Calculated minimum direct gap and volume per atom of crystals of two elements

Listed here are 14 crystals of two elements together with their minimum direct gap and volume per atom, which were computed with WC using GPAW. Unlike the other columns, the mean atomic mass is derived from the formula rather than calculated.

| crystal | structure | minimum direct gap (eV) | volume per atom (Å³) | mean atomic mass (u) |
|---|---|---|---|---|
| LiF | rock salt | 8.8 | 8.330 | 13.0 |
| LiF | wurtzite | 7.4 | 10.453 | 13.0 |
| CO2 | P4_12_12 | 6.8 | 7.539 | 14.7 |
| SiO2 | P4_12_12 | 5.6 | 14.904 | 20.0 |
| NaF | rock salt | 6.2 | 12.539 | 21.0 |
| Si3Ge | R3m | 1.1 | 20.746 | 39.2 |
| ZnS2 | Pa-3 | 1.5 | 17.047 | 43.2 |
| K2Se | antifluorite | 2.3 | 36.819 | 52.4 |
| TeO2 | P4_12_12 | 3.0 | 14.403 | 53.2 |
| BaO2 | I4/mmm | 2.0 | 16.285 | 56.4 |
| Sn3N4 | I-43d | 0.3 | 14.584 | 58.9 |
| MgTe | wurtzite | 2.4 | 33.349 | 76.0 |
| CsF | CsCl type | 6.1 | 22.932 | 76.0 |
| PbF2 | fluorite | 4.4 | 16.923 | 81.7 |

There is a general tendency for the volume per atom to be larger in crystals whose mean atomic mass is higher. Sn3N4 and Si3Ge go against this: Sn3N4 has the higher mean atomic mass of the two (58.9 u against 39.2 u), yet its volume per atom is smaller (14.584 Å³ against 20.746 Å³). The comparison of PbF2 with K2Se yields an exception too, because the mean atomic mass of PbF2 is higher (81.7 u against 52.4 u) and yet its volume per atom is smaller, 16.923 Å³ as opposed to 36.819 Å³ for K2Se. K2Se and TeO2 have nearly the same mean atomic mass, 52.4 u and 53.2 u, but clearly different values of the volume per atom, 36.819 Å³ and 14.403 Å³. The volume per atom ranges from 7.539 Å³ for CO2 up to 36.819 Å³ for K2Se.